**Computed volume per atom and band gap across a set of crystals that contain bromine**

Listed here are 13 crystals that contain bromine together with their volume per atom and band gap, which were obtained from revTPSS calculations in VASP. Mean atomic masses were obtained from the formulas and are not outputs of the calculations.

| crystal | structure | volume per atom (Å³) | mean atomic mass (u) | band gap (eV) |
|---|---|---|---|---|
| NaBr | rock salt | 26.89 | 51.45 | 4.473 |
| Ca2PBr | P-6m2 | 31.79 | 47.76 | 1.500 |
| CaCdAsBr | Pmm2 | 35.43 | 76.83 | 1.221 |
| Rb2K2Br2O | I4/mmm | 34.40 | 60.71 | 1.263 |
| Cs2In2Br3Cl3 | Fmm2 | 36.30 | 84.15 | 1.187 |
| Ti2PBr | P-6m2 | 16.47 | 51.65 | 0.000 |
| Cs2Tl2Br3Cl3 | Fmm2 | 38.14 | 102.06 | 0.749 |
| Fe2PBr | R-3m | 14.62 | 55.64 | 0.000 |
| Mg2PBr | P-6m2 | 24.71 | 39.87 | 0.983 |
| CaBr2 | fluorite | 30.44 | 66.63 | 4.135 |
| Ti4P2IBr | P-6m2 | 17.38 | 57.53 | 0.000 |
| Zn2PBr | P-6m2 | 21.39 | 60.41 | 0.000 |
| RbBr | rock salt | 42.99 | 82.69 | 4.682 |

Of all entries, Fe2PBr has the smallest volume per atom at 14.62 Å³, whereas RbBr reaches 42.99 Å³, the largest volume per atom listed. Crystals with a larger volume per atom tend to have a higher mean atomic mass as well. An exception is Ca2PBr: its volume per atom (31.79 Å³) is larger than that of Ti4P2IBr (17.38 Å³), yet its mean atomic mass, 47.76 u, is lower than that of Ti4P2IBr (57.53 u). Another exception concerns Mg2PBr and Fe2PBr: Mg2PBr has the larger volume per atom of the two (24.71 Å³ versus 14.62 Å³), yet its mean atomic mass (39.87 u) is lower than that of Fe2PBr (55.64 u). The 6 crystals that contain phosphorus have a mean volume per atom of 21.06 Å³, compared with 34.94 Å³ for the rest.